Listed in the table are the formation energy and mean nearest-neighbour distance of 16 crystals of three elements, computed with PET-OMat-S+D3(BJ) using the UPET code. The column with the mean atomic mass follows from the formula alone, not from the calculations.

| crystal | structure | formation energy (eV/atom) | mean nearest-neighbour distance (Å) | mean atomic mass (u) |
|---|---|---|---|---|
| ZrHfS4 | P2/m | -1.69 | 2.541 | 66.33 |
| Zr4Se3S5 | P3m1 | -1.55 | 2.600 | 63.51 |
| MoSeS | P3m1 | -0.84 | 2.452 | 68.99 |
| In2IBr | Amm2 | -0.78 | 3.120 | 109.11 |
| InAlN2 | P-4m2 | -0.73 | 1.977 | 42.45 |
| ZnCd3Se4 | Pmm2 | -0.57 | 2.554 | 89.81 |
| Mo4Te3Se5 | P3m1 | -0.51 | 2.578 | 96.79 |
| SnSeS | P3m1 | -0.45 | 2.656 | 76.58 |
| CdHgS2 | P3m1 | -0.44 | 2.547 | 94.28 |
| Sb2TeSe2 | C2/m | -0.24 | 2.869 | 105.81 |
| B2PN | Amm2 | -0.23 | 1.583 | 16.65 |
| Bi4Sb2Te9 | C2/m | -0.19 | 3.064 | 148.52 |
| Ga3In2Sb5 | I-4m2 | -0.05 | 2.714 | 104.76 |
| InAlSb2 | R3m | -0.03 | 2.706 | 96.33 |
| GaAsP2 | Cm | -0.02 | 2.360 | 51.65 |
| SiSnC2 | P3m1 | 0.37 | 1.973 | 42.70 |

In2IBr stands out with the largest mean nearest-neighbour distance in the table (3.120 Å), while the smallest mean nearest-neighbour distance belongs to B2PN (1.583 Å). If you sort the table by mean atomic mass, you will find that a higher mean atomic mass generally means a larger mean nearest-neighbour distance. Not every pair follows this pattern. Compare CdHgS2 and Zr4Se3S5: CdHgS2 has the higher mean atomic mass, 94.28 u to 63.51 u, and still its mean nearest-neighbour distance, 2.547 Å, is smaller than the 2.600 Å of Zr4Se3S5.